### Table of band gap, ionisation energy and electron affinity for films that contain oxygen

We ran LDA calculations in SIESTA 5.4.2 for 7 films that contain oxygen. The table shows the resulting band gap, ionisation energy and electron affinity. The crystal structures were relaxed beforehand with another method, PBEsol.

```
crystal       crystal structure    film  band gap (eV)  ionisation energy (eV)  electron affinity (eV)
Y2Hf2O7(010)               C2/m  14.1 Å           3.59                     5.7                    2.14
GeO2(101)                rutile   4.8 Å           3.41                     9.1                    5.67
ZnWO4(001)                 P2/c   4.9 Å           3.81                     8.0                    4.15
Ta2O5(010)                 Pmmn  13.0 Å           0.74                     5.8                    5.04
Ba2ZnO3(001)               C2/c  18.7 Å           2.51                     3.8                    1.28
ScInO3(0001)                R-3  14.4 Å           2.99                     6.6                    3.57
NbAlO4(010)                Pnc2  11.5 Å           2.86                     7.4                    4.56
```

- As a rule, a higher ionisation energy comes with a larger electron affinity. There may be exceptions.
- Take ZnWO4(001) and Ta2O5(010). The ionisation energy of ZnWO4(001) is higher (8.0 eV vs. 5.8 eV), but its electron affinity is smaller (4.15 eV vs. 5.04 eV). This goes against the trend.
- The electron affinity spans from 1.28 eV for Ba2ZnO3(001) to 5.67 eV for GeO2(101).